### Data for crystals of three elements: minimum direct gap, density and mean nearest-neighbour distance

This table contains calculated minimum direct gap, density and mean nearest-neighbour distance for 9 crystals of three elements. Method: vdW-DF-cx. Code: SIESTA. The mean atomic mass is fixed by the formula and does not depend on the calculations.

```
crystal  structure  minimum direct gap (eV)  density (g/cm³)  mean atomic mass (u)  mean nearest-neighbour distance (Å)
TaBiO4        Cmmm                      1.9              8.7                  75.7                                2.047
In2CdO4     spinel                      1.0              6.8                  58.0                                2.208
CsNbO3        P4mm                      2.5              5.2                  54.8                                2.111
ZnIn2O4     spinel                      1.2              6.5                  51.3                                2.084
LaAlO3        R-3c                      3.9              6.5                  42.8                                2.029
AlInO3      I4/mcm                      0.7              6.2                  38.0                                1.953
HfTi3O8      P-4m2                      2.3              6.2                  37.5                                1.943
Si3SnC4       P3m1                      2.5              4.4                  31.4                                1.923
GaBO3         R-3c                      3.9              4.9                  25.7                                1.514
```

Of the crystals listed, In2CdO4 has the largest mean nearest-neighbour distance (2.208 Å) and GaBO3 the smallest (1.514 Å). A larger mean nearest-neighbour distance mostly goes with a higher mean atomic mass in these crystals. The trend does not hold for CsNbO3 relative to TaBiO4: mean nearest-neighbour distance 2.111 Å against 2.047 Å, mean atomic mass 54.8 u against 75.7 u. The crystal with the larger mean nearest-neighbour distance thus has the lower mean atomic mass. Pair with matching mean nearest-neighbour distance but differing mean atomic mass: TaBiO4 (2.047 Å, 75.7 u) and LaAlO3 (2.029 Å, 42.8 u).